**Calculated band gaps for crystals of three elements**

What follows is a table of 9 crystals of three elements. The band gaps in it were calculated at the HSE06 level with the unnamed code. The crystal structures were relaxed beforehand with PBEsol, not with the method used for these values. The mean atomic mass column needs no calculation at all, since the formula fixes it.

| crystal | structure | band gap (eV) | mean atomic mass (u) |
|---|---|---|---|
| Ca3VO4 | Pm-3m | 4.07 | 29.4 |
| Al3Fe4Ni | Cmmm | 0.00 | 45.4 |
| Zn3CdO4 | Pm | 1.92 | 46.6 |
| NaCuSe | P4/nmm | 1.27 | 55.2 |
| NaCrS2 | R-3m | 2.46 | 34.8 |
| Al4Sb3As | Amm2 | 1.14 | 68.5 |
| MnCo2Sn3 | Imma | 0.00 | 88.2 |
| Pb4Te3Se | R3m | 0.62 | 161.3 |
| Pb6As3P | R-3m | 0.00 | 149.9 |

As a rough rule, crystals with a larger band gap here tend to have a lower mean atomic mass, though not in every case. For Al4Sb3As and Al3Fe4Ni, the band gap is 1.14 eV and 0.00 eV, and the mean atomic mass is 68.5 u and 45.4 u. Here the crystal with the larger band gap has the higher mean atomic mass, against the tendency.